### Densities of states near the Fermi level of crystals of three elements

The table lists the densities of states near the Fermi level of 12 crystals of three elements, calculated with WC in Quantum ESPRESSO. Structure relaxation had been done beforehand with rev-vdW-DF2. The mean atomic mass needs no calculation, since it follows from each formula.

| crystal | structure | mean atomic mass (u) | DOS within 0.2 eV of the Fermi level (states/eV per atom) |
|---|---|---|---|
| ReMoS4 | P-6m2 | 68 | 0.606 |
| PdMoTe4 | P-3m1 | 119 | 0.629 |
| ReMoTe4 | R3m | 132 | 0.745 |
| ZrWTe4 | P2/m | 131 | 0.656 |
| Si4GeC5 | R3m | 25 | 0.172 |
| HfWTe4 | P2/m | 145 | 0.614 |
| GePb4C5 | R3m | 96 | 0.287 |
| ReMoTe4 | P-6m2 | 132 | 0.602 |
| Si2Pb3C3 | P3m1 | 89 | 0.198 |
| ZrWSe4 | P2/m | 98 | 0.541 |
| HfVTe4 | P2/m | 123 | 0.545 |
| GeSb2Te4 | R-3m | 118 | 0.302 |

For most crystals, the higher the mean atomic mass, the higher the density of states near the Fermi level. The trend does not always hold. GeSb2Te4 has a higher mean atomic mass than ReMoS4 (118 u against 68 u), yet its density of states near the Fermi level is lower: 0.302 states/eV per atom compared with 0.606 states/eV per atom. The mean atomic mass hardly separates PdMoTe4 (119 u) from GeSb2Te4 (118 u), while the density of states near the Fermi level does, with 0.629 states/eV per atom against 0.302 states/eV per atom.